# Net spin moments per atom of crystals of space group Pmc2_1

We calculated the net spin moments per atom for 12 crystals of space group Pmc2_1, using PBE in GPAW, and collected the results in the table that follows. The mean atomic mass isn't a result of the calculations. It follows directly from the formula.

```
crystal    net moment per atom (μB)  mean atomic mass (u)
ZnCuO2                        0.236                 40.23
FeCoB2                        0.274                 34.10
Mn2AsP                        0.770                 53.94
HfVO4                         0.166                 48.90
Al2FeCo                       0.585                 42.19
TiVO4                         0.166                 27.13
FeNiGe2                       0.261                 64.95
VCo2NiSi2                     0.325                 47.28
FeCoC2                        0.735                 34.70
Ga2FeCo                       0.694                 63.56
MnZnO2                        1.246                 38.08
FeCo2WP2                      0.448                 69.92
```

If you try to line up the net spin moments per atom against the mean atomic masses, no clear pattern comes out for these crystals. Of the crystals here, 3 contain vanadium. Their mean net spin moment per atom is 0.219 μB, against 0.583 μB for the others.